### The maximum atomic spin moment and distance to the site's neighbours of point defects in crystals that contain germanium from calculation

Listed below are the maximum atomic spin moment and distance to the site's neighbours of 6 point defects in crystals that contain germanium. All values were calculated with LDA in the unnamed code.

```
crystal,crystal structure,defect,max. spin moment of an atom (μB),mean distance to neighbours (Å)
ZnCu2GeSe4,I-4,25% Mn,3.489,2.3915
SiGe3,C2/m,"Mn-doped, cell of 48 atoms",2.651,2.3421
SiGe2Sn,P3m1,"V-doped, +2% biaxial strain in the (0001) plane, cell of 36 atoms",1.044,2.4128
GeP,–,"Si-doped, sheet, cell of 36 atoms",0.177,2.3534
ZrSiGe2O8,C2/m,"Bi-doped, cell of 48 atoms",0.138,2.1489
ZrGeO4,F222,"5% P, +1.5% biaxial strain in the (110) plane",0.095,2.4715
```

The maximum atomic spin moment is largest for ZnCu2GeSe4 with 25% Mn (3.489 μB) and smallest for ZrGeO4 with 5% P (0.095 μB). For these crystals, maximum atomic spin moment and distance to the site's neighbours are not clearly related.